With VASP 6.6.1, the minimum direct gaps were computed at the PBE0 level for 13 crystals of three elements, which are collected in the following table. Prior to these calculations, all structures were relaxed with PBEsol. Unlike the other columns, the mean atomic mass is determined by the composition alone and does not come from the calculations.

| crystal | mean atomic mass (u) | minimum direct gap (eV) |
|---|---|---|
| SiGeO4 (Pmmm) | 27.5 | 5.74 |
| Zr3HfO8 (P-43m) | 48.3 | 6.66 |
| LuCuS2 (P3m1) | 75.7 | 3.89 |
| MgSc2S4 (spinel) | 34.6 | 3.32 |
| LuScO3 (R3m) | 53.6 | 6.00 |
| Al3Sb2P (Imm2) | 59.2 | 2.26 |
| ZrHfO4 (P-4m2) | 55.6 | 6.82 |
| NaCuO (I4/mmm) | 34.2 | 3.57 |
| GeSnO4 (Cmmm) | 42.6 | 3.56 |
| GaAlP2 (P3m1) | 39.7 | 3.19 |
| TiSiO4 (Cmmm) | 23.3 | 3.47 |
| HfWO5 (Pmma) | 63.2 | 1.70 |
| VGaO4 (P-42_1m) | 30.8 | 2.89 |

Within this set of crystals, the minimum direct gap cannot be inferred from the mean atomic mass, since no clear connection between the two is present.